**Computed degree of spin polarisation near the Fermi level, density of states near the Fermi level and maximum atomic spin moment of crystals of two elements**

Here we look at 9 crystals of two elements. For each one the table gives degree of spin polarisation near the Fermi level, density of states near the Fermi level and maximum atomic spin moment, calculated with r2SCAN+rVV10 using VASP 6.6.1. The atomic positions and cell shapes had already been relaxed with PBEsol. The present calculations start from those structures.

| crystal | degree of spin polarisation (%) | DOS within 0.2 eV of the Fermi level (states/eV per atom) | max. spin moment of an atom (μB) |
|---|---|---|---|
| Co4N (Pm-3m) | 78.78 | 0.959 | 2.076 |
| Fe3Ni (Cu3Au type) | 76.30 | 0.925 | 2.669 |
| SrNi5 (P6/mmm) | 71.35 | 0.909 | 0.571 |
| TiCo (CsCl type) | 65.95 | 0.606 | 1.297 |
| NbFe2 (cubic Laves) | 31.75 | 1.146 | 2.166 |
| FePt3 (Cu3Au type) | 23.86 | 0.737 | 3.480 |
| MnFe4 (Fmmm) | 13.98 | 0.636 | 2.525 |
| Al5Co3 (Im-3m) | 10.29 | 0.303 | 0.744 |
| CrNi5 (Cmmm) | 1.84 | 1.023 | 2.343 |

Knowing the maximum atomic spin moment of a crystal here tells us little about its density of states near the Fermi level. The two are not clearly related. It helps to look at a subset. Among the crystals, 3 contain cobalt. Their mean density of states near the Fermi level is 0.623 states/eV per atom, against 0.896 states/eV per atom for the remaining ones.